Listed below are 6 crystals of space group C2/m with their density of states near the Fermi level and maximum atomic spin moment. These are calculated values, obtained with r2SCAN in VASP 6.6.1. For the structures themselves, I relied on an earlier relaxation with PBEsol.

| crystal | DOS within 0.2 eV of the Fermi level (states/eV per atom) | max. spin moment of an atom (μB) |
|---|---|---|
| SrEuGa8 | 0.3 | 6.52 |
| FeNi4Pd2 | 1.0 | 3.18 |
| MnFe6 | 0.6 | 2.53 |
| Fe3Se4 | 0.5 | 1.87 |
| CoCu3 | 0.5 | 1.86 |
| CoCu | 0.6 | 1.81 |

Of the crystals in the table, SrEuGa8 has the largest maximum atomic spin moment, at 6.52 μB, and CoCu has the smallest maximum atomic spin moment, at 1.81 μB. I see no clear relation between the maximum atomic spin moment and the density of states near the Fermi level in this table.